# Computed net spin moment per atom and band gap on the k-point mesh of selected crystals that contain manganese

Calculations with r2SCAN in VASP 6.6.1 supplied the net spin moment per atom and band gap on the k-point mesh shown below for 15 crystals that contain manganese. The crystal structures had previously been relaxed with PBE+U. Gaps under 0.1 eV are given as zero.

```
crystal,structure,net moment per atom (μB),gap on the k-point mesh (eV)
MnFe4O7,C2/c,0.0,1.0
LiMnCO4,Pnma,0.0,1.2
Ba2MnZn2F10,C2/m,0.0,3.1
Li4Mn3O6,P1,0.0,0.0
Sr3MnO5,I4/mcm,0.0,1.1
Rb2MnC2O6,Fdd2,0.0,3.3
NaHf2MnF11,C2/m,0.3,4.4
Mn3SiSn3O8,Cmc2_1,0.3,0.8
K2MnF5,C2/m,0.5,0.0
K2La2Mn3O10,I4/mmm,0.5,0.0
Mn4Sn2O9F2,C2/m,0.7,0.0
MnHgF3,Cmcm,0.9,0.0
Li5Mn5Ni2O12,C2,1.0,0.6
Mn3Cr4AgO12,Im-3,1.1,0.0
Mn2Os2O7,Fd-3m,1.1,0.0
```

The band gap on the k-point mesh and the net spin moment per atom broadly move in opposite directions: where the former is larger, the latter is usually smaller. The tendency does not hold for NaHf2MnF11 and MnFe4O7. With a band gap on the k-point mesh of 4.4 eV, NaHf2MnF11 exceeds MnFe4O7 (1.0 eV), while its net spin moment per atom of 0.3 μB is larger than the 0.0 μB of MnFe4O7.